We report the change in volume per atom, distance to the site's neighbours and density of states near the Fermi level of 14 point defects in crystals that contain titanium. Each value was calculated with PBEsol, as implemented in VASP 6.6.1.

```
crystal,crystal structure,defect,change in volume (%),mean distance to neighbours (Å),DOS within 0.4 eV of the Fermi level (states/eV per atom)
TiPO4,Cmcm,25% Ge,2.5,1.7483,0.21
HfTi5N6,P2/m,20% Pb,12.9,2.4446,0.34
Sc2TiAgN4,P-6m2,25% C,1.9,2.1876,0.37
HfTiN2,P-3m1,11.1% Ta,-0.4,2.2276,0.37
ZrHf2TiN4,I4/mmm,"O-doped, cell of 32 atoms",0.2,2.3226,0.37
TiN,rock salt,12.5% Zr,3.7,2.1828,0.40
TiAg,P4/nmm,"Au-doped, cell of 32 atoms",0.0,2.8815,0.56
Ti3Al5,Pmmm,"Sn-doped, cell of 32 atoms",1.0,2.8745,0.59
TiSi,Cmmm,"Nb-doped, cell of 32 atoms",0.6,2.7519,0.59
TiAl3,C2/m,"Sc-doped, cell of 24 atoms",1.7,2.8872,0.60
Ti5Sn3,P6_3/mcm,"Bi-doped, cell of 32 atoms",0.5,2.9374,0.95
Ti2TaNbRu4,R-3m,"W-doped, cell of 32 atoms",-0.3,2.6955,1.11
Ti3Sn,P6_3/mmc,"Ga-doped, cell of 24 atoms",-1.5,2.8417,1.16
Ti3Ir,Pm-3n,16.7% Hf,4.0,2.9188,1.23
```

Where the distance to the site's neighbours is larger, the density of states near the Fermi level is usually higher too. HfTi5N6 with 20% Pb departs from this trend. Its distance to the site's neighbours is larger than that of TiN with 12.5% Zr (2.4446 Å against 2.1828 Å), yet its density of states near the Fermi level is lower (0.34 states/eV per atom against 0.40 states/eV per atom). Sn-doped Ti3Al5 and Ga-doped Ti3Sn have nearly the same distance to the site's neighbours (2.8745 Å and 2.8417 Å) but clearly different values of the density of states near the Fermi level (0.59 states/eV per atom and 1.16 states/eV per atom).